Computed values of change in volume per atom and maximum gap near the Fermi level for point defects in crystals that contain oxygen

Calculations with r2SCAN in VASP gave the change in volume per atom and maximum gap near the Fermi level of 13 point defects in crystals that contain oxygen, which are collected in this table.

<table>
<tr><th>crystal</th><th>crystal structure</th><th>defect</th><th>change in volume (%)</th><th>max. gap near the Fermi level (eV)</th></tr>
<tr><td>K2CaC2O6</td><td>R-3m</td><td>12.5% Sr</td><td>-0.3</td><td>4.74</td></tr>
<tr><td>TaNb3Al4O16</td><td>Immm</td><td>Ge-doped, cell of 24 atoms</td><td>0.6</td><td>1.20</td></tr>
<tr><td>ScAl3O6</td><td>R3</td><td>Ca-doped, cell of 40 atoms</td><td>1.0</td><td>5.38</td></tr>
<tr><td>HfO2</td><td>P2_1/c</td><td>F-doped, cell of 24 atoms</td><td>1.2</td><td>4.59</td></tr>
<tr><td>Mg2ZnCdS2O2</td><td>Pm</td><td>25% N</td><td>1.2</td><td>0.35</td></tr>
<tr><td>Sr4As2O</td><td>I4/mmm</td><td>Sb-doped, cell of 35 atoms</td><td>1.3</td><td>1.54</td></tr>
<tr><td>ScTaO4</td><td>P2_1</td><td>12.5% N</td><td>2.2</td><td>1.59</td></tr>
<tr><td>SiO2</td><td>P4_2/mnm</td><td>Li-doped, cell of 24 atoms</td><td>2.3</td><td>5.95</td></tr>
<tr><td>Mg3Zn2CdO6</td><td>P3m1</td><td>In-doped, cell of 36 atoms</td><td>2.4</td><td>0.76</td></tr>
<tr><td>SiCO4</td><td>I4_1md</td><td>As-doped, cell of 24 atoms</td><td>4.5</td><td>1.86</td></tr>
<tr><td>Mg4Zn3O7</td><td>R3m</td><td>25% Ag</td><td>5.2</td><td>1.25</td></tr>
<tr><td>YClO</td><td>P4/nmm</td><td>Ba-doped, cell of 24 atoms</td><td>7.7</td><td>5.41</td></tr>
<tr><td>GeO2</td><td>P4_2/mnm</td><td>Cl-doped, cell of 24 atoms</td><td>8.6</td><td>1.44</td></tr>
</table>

The changes in volume per atom did not follow the maximum gaps near the Fermi level in any clear way. The largest maximum gap near the Fermi level in the table, 5.95 eV, was found for Li-doped SiO2. The smallest, 0.35 eV, was found for Mg2ZnCdS2O2 with 25% N. A mean maximum gap near the Fermi level of 0.79 eV was found for the 3 crystals that contain magnesium, compared with 3.37 eV for the remaining ones.